**Calculated distance to the site's neighbours and change in volume per atom of point defects in crystals that contain sulfur**

Table 1 lists the distance to the site's neighbours and change in volume per atom of 12 point defects in crystals that contain sulfur. I calculated all values with SevenNet-0 in SevenNet.

```
crystal    crystal structure                                                                 defect  mean distance to neighbours (Å)  change in volume (%)
Ga2CS                     Cm  Al-doped, +3.6% biaxial strain in the (10-10) plane, cell of 32 atoms                           2.0748                −0.292
Cd2SeS                 P-4m2                                             As-doped, cell of 32 atoms                           2.6067                 0.444
AlGaIn2S6                 R3                                             Mo-doped, cell of 30 atoms                           2.4895                −1.606
Ga2SeS2               I4_1md                                             Al-doped, cell of 30 atoms                           2.3202                −0.233
Co9S8                  Fm-3m                                             Ni-doped, cell of 34 atoms                           2.3644                 0.454
CdSnS3                   R-3                                             Tl-doped, cell of 30 atoms                           2.6641                 2.039
Mg2HgSeS2               P3m1                                             Br-doped, cell of 24 atoms                           2.8892                 1.274
Zn5Se2S3                 R3m                                              I-doped, cell of 30 atoms                           2.7511                 3.218
SnSeS                   Imma                                             Sb-doped, cell of 24 atoms                           2.6751                 0.214
MgCdSeS                 P3m1                                             Sb-doped, cell of 36 atoms                           2.7629                 1.584
MgZnCd2S4                 Pm                                                               12.5% Cl                           2.6757                 1.548
MnS                     R-3m                                              N-doped, cell of 28 atoms                           2.2086                −2.910
```

The distance to the site's neighbours and the change in volume per atom broadly go together in this table. A larger distance to the site's neighbours usually comes with a larger change in volume per atom. The trend breaks down for Br-doped Mg2HgSeS2 relative to Tl-doped CdSnS3. Its distance to the site's neighbours is larger, at 2.8892 Å against 2.6641 Å, but its change in volume per atom is smaller, at 1.274 % against 2.039 %. The comparison of Mo-doped AlGaIn2S6 with Al-doped Ga2SeS2 runs against the tendency too: the distance to the site's neighbours is larger for Mo-doped AlGaIn2S6 (2.4895 Å) than for Al-doped Ga2SeS2 (2.3202 Å), but the change in volume per atom of Mo-doped AlGaIn2S6 (−1.606 %) is smaller than the −0.233 % I calculate for Al-doped Ga2SeS2. Of the crystals in the table, Br-doped Mg2HgSeS2 has the largest distance to the site's neighbours, 2.8892 Å, and Al-doped Ga2CS has the smallest, 2.0748 Å.